## Films that contain tellurium compared by electron affinity, mean nearest-neighbour distance and band gap

For 8 films that contain tellurium the table gives electron affinity, mean nearest-neighbour distance and band gap, each value calculated at the PBE level with VASP.

\begin{tabular}{lrrrrr}
\hline
crystal & crystal structure & film & electron affinity (eV) & mean nearest-neighbour distance (Å) & band gap (eV) \\
\hline
MnCdTe2(11-20) & R3m & 6.9 Å & 4.38 & 2.73 & 0.28 \\
InSbTe3(010) & Cc & 8.2 Å & 4.36 & 2.80 & 0.94 \\
Cd3TeSeS(010) & Imm2 & 6.6 Å & 4.14 & 2.62 & 1.22 \\
CdSnTe3(11-20) & R3m & 8.8 Å & 4.03 & 2.87 & 0.76 \\
Zn2BeHg2Te5(11-20) & R3m & 8.8 Å & 4.03 & 2.63 & 1.14 \\
Cd3Te2Se(11-20) & P3m1 & 4.6 Å & 3.62 & 2.70 & 1.90 \\
Mg4TeSe3(11-20) & R3m & 8.7 Å & 3.49 & 2.57 & 2.32 \\
ZnTe(11-20) & wurtzite & 6.5 Å & 3.43 & 2.62 & 2.05 \\
\hline
\end{tabular}

Looking across the table, a larger band gap tends to come with a smaller mean nearest-neighbour distance. Compare InSbTe3(010) with MnCdTe2(11-20). The band gap is larger for InSbTe3(010) (0.94 eV against 0.28 eV), but the mean nearest-neighbour distance of InSbTe3(010) is larger (2.80 Å against 2.73 Å).